## Films that contain calcium, with computed mean nearest-neighbour distance, ionisation energy, band gap and electron affinity

The following values of mean nearest-neighbour distance, ionisation energy, band gap and electron affinity were computed for 11 films that contain calcium. All calculations were performed with r2SCAN+rVV10 in the unnamed code.

\begin{tabular}{lrrrrrr}
\hline
crystal & crystal structure & film & mean nearest-neighbour distance (Å) & ionisation energy (eV) & band gap (eV) & electron affinity (eV) \\
\hline
BaSrCa2Sb2O(100) & I4mm & 9.6 Å & 2.74 & 2.6 & 0.4 & 2.204 \\
Ca4P2O(100) & I4/mmm & 11.3 Å & 2.50 & 3.0 & 0.3 & 2.658 \\
Sr2Ca2BiSbO(100) & I4mm & 4.8 Å & 2.70 & 3.1 & 0.7 & 2.426 \\
Ca4As2O(100) & I4/mmm & 4.5 Å & 2.56 & 3.3 & 1.2 & 2.079 \\
SrCaCu2P2(11-20) & P-3m1 & 8.0 Å & 2.47 & 3.5 & 0.9 & 2.588 \\
Ca2PtO4(100) & Pbam & 5.7 Å & 2.07 & 4.1 & 0.5 & 3.610 \\
Ca2PbO4(010) & Pbam & 19.8 Å & 2.20 & 5.2 & 2.0 & 3.195 \\
Ca2SnO4(100) & Pbam & 8.6 Å & 2.12 & 5.8 & 2.0 & 3.809 \\
CaSnO3(11-20) & R-3 & 11.0 Å & 2.08 & 6.6 & 2.9 & 3.679 \\
CaClF(11-20) & P6\_3/mmc & 5.9 Å & 2.37 & 6.9 & 5.6 & 1.235 \\
CaF2(110) & fluorite & 15.1 Å & 2.31 & 7.1 & 6.5 & 0.589 \\
\hline
\end{tabular}

At one end of the range lies CaF2(110), whose ionisation energy of 7.1 eV is the highest in the table. At the other end lies BaSrCa2Sb2O(100), with 2.6 eV. As a rule, though not without exceptions, the band gap is larger for those crystals whose ionisation energy is higher. The trend does not hold for Ca2PtO4(100) and Ca4As2O(100): although Ca2PtO4(100) has the higher ionisation energy of the two (4.1 eV against 3.3 eV), its band gap of 0.5 eV is smaller than the 1.2 eV of Ca4As2O(100). The table may be divided into the 3 crystals that contain strontium and the others. The mean ionisation energy is 3.1 eV in the first group and 5.2 eV in the second.